Calculations with PBE in VASP provided the work function, density of states near the Fermi level and mean nearest-neighbour distance of 14 films that contain copper, which are presented in the following table.

```
crystal,crystal structure,film,work function (eV),DOS within 0.2 eV of the Fermi level (states/eV per atom),mean nearest-neighbour distance (Å)
NiCuTeS(10-10),–,"7 Å, S at the surface",5.287,0.7,2.5079
CuAsS(001),Pnma,8.2 Å,4.893,0.5,2.2229
Cu2Ru(001),I4/mmm,5.8 Å,4.650,0.9,2.5629
La2CdCu2(100),Cmmm,6.5 Å,3.216,1.1,2.7999
MgAl3Cu(001),–,"12 Å, Mg at the surface",3.648,0.4,2.6536
InCuAuSn(10-10),–,"8 Å, In at the surface",3.913,0.4,2.6791
Cu3Ir2(111),–,"10 Å, Ir at the surface",5.777,0.8,2.5587
Cu3Sn(0001),–,"9 Å, Sn at the surface",4.407,0.3,2.6422
ScCu(110),CsCl type,4.6 Å,3.467,1.1,2.6190
Cu2Rh(001),I4/mmm,10.9 Å,4.483,1.1,2.5835
Cu5W(10-10),P6_322,11.7 Å,4.219,0.8,2.5326
NiCu4(001),C2/m,10.9 Å,4.434,0.5,2.4932
Co3Cu2(001),Immm,12.6 Å,4.440,1.0,2.4512
Al4Cu(001),C2/m,5.9 Å,4.393,0.4,2.6582
```

In the majority of cases, the crystals of larger mean nearest-neighbour distance are those of smaller work function. Cu3Ir2(111) and Co3Cu2(001) go against this tendency. Cu3Ir2(111) has the larger mean nearest-neighbour distance of the two (2.5587 Å against 2.4512 Å). Yet its work function is larger: 5.777 eV against 4.440 eV. The comparison of Cu2Ru(001) with NiCu4(001) gives a further exception. With 2.5629 Å, the mean nearest-neighbour distance of Cu2Ru(001) is larger than the 2.4932 Å of NiCu4(001), whereas the work function of Cu2Ru(001), at 4.650 eV, is larger than that of NiCu4(001), at 4.434 eV. The largest mean nearest-neighbour distance in the table belongs to La2CdCu2(100), with 2.7999 Å. At the other end of the range lies CuAsS(001), with 2.2229 Å.